For 12 point defects in crystals that contain silicon, the table gives distance to the site's neighbours and density of states near the Fermi level. The values come from r2SCAN calculations that I run in GPAW 26.7.0.

```
crystal   crystal structure                                                               defect  mean distance to neighbours (Å)  DOS within 0.4 eV of the Fermi level (states/eV per atom)
Ti2SiGe                C2/m                                                               25% As                           2.8875                                                      0.523
Ti4Si3Ge               Fmmm                                                             16.7% Al                           2.7746                                                      0.557
TiTaSi4                F222                                                               25% Sc                           2.7302                                                      0.263
Si7Ge                  R-3m                                           Sb-doped, cell of 32 atoms                           2.6841                                                      0.424
NbSiAs               P4/nmm                                           In-doped, cell of 24 atoms                           2.6719                                                      0.247
Ni3PtSi4                 Pm                                                             16.7% Au                           2.6635                                                      0.293
PtSi                   Pnma                                                               25% Cu                           2.6338                                                      0.272
NiSi                  P2_13                                                               25% Ga                           2.4385                                                      0.294
MoSiC2               P6_3mc                                                                25% P                           2.2002                                                      0.525
Si3C                  P-4m2  As-doped, +1.2% biaxial strain in the (001) plane, cell of 32 atoms                           2.1210                                                      0.111
NbSiC2                 P3m1                                                              16.7% N                           2.0366                                                      0.381
Mo3Si5C8               P3m1                                                              12.5% N                           1.9435                                                      0.395
```

Sorting by distance to the site's neighbours does not bring the density of states near the Fermi level into any clear order in this set. The crystals that contain carbon (4 of them) have a mean distance to the site's neighbours of 2.0753 Å, the others one of 2.6855 Å.